### Calculated bulk modulus, longitudinal speed of sound and Poisson's ratio for crystals with the fluorite structure that contain silicon

Below are bulk modulus, longitudinal speed of sound and Poisson's ratio of 6 crystals with the fluorite structure that contain silicon. They come from PET-OMAD-S calculations run in UPET.

```
crystal,bulk modulus (GPa),longitudinal speed of sound (km/s),Poisson's ratio
SiPb2,43.4,2.4,0.44
SiGe2,64.4,3.8,0.46
PtSi2,150.0,4.5,0.43
PdSi2,134.4,5.0,0.48
NiSi2,155.4,6.7,0.36
CoSi2,194.5,7.8,0.31
```

For the bulk modulus, SiPb2 marks the low end of the table and CoSi2 the high end. Sorting by the longitudinal speed of sound roughly sorts the crystals by the bulk modulus as well, in the same direction.

PdSi2 and PtSi2 go against the tendency. The longitudinal speed of sound is higher for PdSi2, at 5.0 km/s against 4.5 km/s. Its bulk modulus is still lower, at 134.4 GPa against 150.0 GPa. Along NiSi2 155.4 GPa, PdSi2 134.4 GPa, PtSi2 150.0 GPa, only one element changes, going down its group. The bulk modulus rises at some steps and falls at others.